We calculated the band gaps for 15 crystals of space group Cmc2_1, using PBEsol in SIESTA, and collected the results in the table that follows. We didn't calculate the mean atomic mass. You can read it off the chemical formula. Keep in mind that PBEsol usually gives band gaps smaller than those measured.

```
crystal      mean atomic mass (u)  band gap (eV)
Mg3Se2S                     43.82           2.86
Si3GeC2                     30.15           0.00
Li2La2Si2Pb                 79.30           0.00
Na2Se3                      56.58           0.47
Mg2ZnSe2S                   50.67           2.42
ScIn2N3                     52.77           1.59
In2BN3                      47.08           1.14
Mg2CdSe2S                   58.50           2.11
YGa2N3                      45.06           2.45
CoO                         37.47           0.00
SiGe                        50.36           0.28
Mg2HgSe2S                   73.20           1.61
Ag5SbS4                     78.94           0.70
Li2La2Si2Sn                 66.65           0.00
MoP2                        52.63           0.00
```

- In this table the band gap and the mean atomic mass don't show any clear relation to each other.
- Take Mg2ZnSe2S 2.42 eV, Mg2CdSe2S 2.11 eV, Mg2HgSe2S 1.61 eV: only one element changes, down its group, and the band gap drops steadily along the way.
- Averaged over the 4 crystals that contain magnesium, the band gap is 2.25 eV. For the remaining ones it is 0.60 eV.
- The band gap of ScIn2N3 is 1.59 eV and that of Mg2HgSe2S is 1.61 eV, about the same. Their mean atomic masses, though, come out quite different: 52.77 u and 73.20 u.